The table below lists 9 crystals of space group F-43m that contain oxygen with their band gap and lattice parameter a. All of these values come from WC calculations run in Quantum ESPRESSO 7.5.

```
crystal	band gap (eV)	a (Å)
ZnIn4CdO8	1.053	9.0601
MgIn4CdO8	1.385	9.0680
BaNaRePbO6	1.960	8.1827
MgGa4CdO8	2.226	8.5174
BaSrZrTiO6	2.455	8.0889
BaSrHfTiO6	2.509	8.0747
MgAl4CdO8	3.488	8.2708
MgSc4CdO8	3.545	8.8557
Na4WMoO8	4.521	9.1411
```

If you scan the lattice parameter a column, the top value belongs to Na4WMoO8 with 9.1411 Å and the bottom value to BaSrHfTiO6 with 8.0747 Å. Sorting by band gap tells you little about the lattice parameter a. The two don't follow each other in any obvious way in this set. Here is a nice series: MgAl4CdO8 8.2708 Å, MgGa4CdO8 8.5174 Å, MgIn4CdO8 9.0680 Å. One element moves down its group, and the lattice parameter a grows with each step.

One thing to remember about WC is that its band gaps are usually smaller than measured ones.